Density and maximum zone-centre phonon frequency without LO shift across crystals of two elements

Values for density and maximum zone-centre phonon frequency without LO shift of 16 crystals of two elements come from MACE-MPA-0 calculations run in MACE. The mean atomic mass needs no calculation, just the formula.

| crystal | structure | mean atomic mass (u) | density (g/cm³) | max. phonon at Γ, no LO shift (cm⁻¹) |
|---|---|---|---|---|
| Li3As | P6_3/mmc | 23.94 | 2.438 | 414 |
| Si5Sn | Imm2 | 43.19 | 3.151 | 424 |
| Al4Ga | I4/mmm | 35.53 | 3.527 | 264 |
| Al2Ni | antifluorite | 37.55 | 4.103 | 302 |
| VO2 | fluorite | 27.65 | 5.004 | 434 |
| MnB2 | P6/mmm | 25.52 | 5.931 | 869 |
| ScFe5 | P6/mmm | 54.03 | 6.601 | 264 |
| CuH | wurtzite | 32.28 | 6.735 | 1119 |
| CeTe | rock salt | 133.86 | 6.907 | 147 |
| HfSe2 | Pca2_1 | 112.14 | 8.078 | 188 |
| SnPb | R-3m | 162.95 | 9.064 | 77 |
| Ni5Pd | C2/m | 66.65 | 9.415 | 267 |
| PtS | P4_2/mmc | 113.57 | 9.881 | 393 |
| Cu5Pt | Cmmm | 85.47 | 11.180 | 220 |
| Ag2W3 | Fmmm | 153.45 | 15.207 | 147 |
| W4C3 | R-3m | 110.20 | 16.401 | 506 |

The density and the mean atomic mass tend to move together: higher density, higher mean atomic mass. W4C3 and SnPb go against this: W4C3 has the higher density (16.401 g/cm³ vs 9.064 g/cm³), yet its mean atomic mass is lower (110.20 u vs 162.95 u). SnPb is less dense than W4C3 even though its atoms are heavier, because they take up more room: 29.9 Å³ per atom against 11.2 Å³. Density is mean atomic mass over volume per atom, so the larger volume outweighs the extra mass. W4C3 has the highest density (16.401 g/cm³), Li3As the lowest (2.438 g/cm³).